For 9 crystals that contain barium, the minimum direct gaps were calculated with B3LYP, using the unnamed code, and are listed below. Before these calculations, all structures had been relaxed with PBEsol. The mean atomic mass is taken from the formula, not calculated.

```
crystal              mean atomic mass (u)  minimum direct gap (eV)
BaZrAl2O6 (R32)                      37.9                     4.94
Ba2CaTi3O9 (P4/mmm)                  40.2                     3.79
BaSrTi2O6 (Fm-3m)                    41.7                     3.63
Ba2SrTi3O9 (P4/mmm)                  43.3                     3.73
Ba2Ti3SnO9 (P4/mmm)                  45.4                     3.02
Ba2Ti3PbO9 (P4/mmm)                  51.3                     3.63
Ba2HfTiO6 (Fm-3m)                    59.7                     4.33
BaNaP (P-62m)                        63.8                     2.05
BaSrHf2O6 (Fm-3m)                    67.8                     5.66
```

Ordering the crystals by minimum direct gap gives no recognisable order in the mean atomic mass. In the table, the minimum direct gap of BaSrHf2O6 (5.66 eV) is the largest, and that of BaNaP (2.05 eV) the smallest.